### On the outward shift of the neighbours, defect formation energy and maximum shift of a host atom of point defects in crystals that contain lithium

For 6 point defects in crystals that contain lithium, the outward shift of the neighbours, defect formation energy and maximum shift of a host atom were computed with VASP using PBE+D3(BJ). The values are collected in the table below.

| crystal | crystal structure | defect | mean outward shift of neighbours (Å) | defect formation energy (eV) | max. shift of a host atom (Å) |
|---|---|---|---|---|---|
| LiTi3S6 | P-3m1 | Li-on-Ti antisite (site 2 of 2), cell of 30 atoms | 0.04 | 2.7 | 0.2 |
| LiAuI4 | P2_1/c | I vacancy (2-fold site), cell of 23 atoms | 0.20 | 1.5 | 0.3 |
| LiTi3Se6 | P-3m1 | Se vacancy (site 1 of 3), cell of 29 atoms | 0.28 | 3.0 | 0.3 |
| LiScS2 | P3m1 | Sc-on-Li antisite (4-fold site), cell of 36 atoms | 0.06 | 0.6 | 0.4 |
| LiAgAu2I8 | P-1 | Au vacancy (site 2 of 2), cell of 23 atoms | -0.11 | 1.1 | 0.9 |
| LiInO2 | P4/nmm | In-on-Li antisite, +1.5% biaxial strain in the (001) plane, cell of 32 atoms | 0.11 | 3.1 | 0.2 |

A higher defect formation energy generally goes along with a smaller maximum shift of a host atom in this table. A comparison of the Se vacancy in LiTi3Se6 with the Li-on-Ti antisite in LiTi3S6 runs the other way. With 3.0 eV against 2.7 eV, the defect formation energy of the Se vacancy in LiTi3Se6 is higher, while its maximum shift of a host atom, 0.3 Å against 0.2 Å, is larger.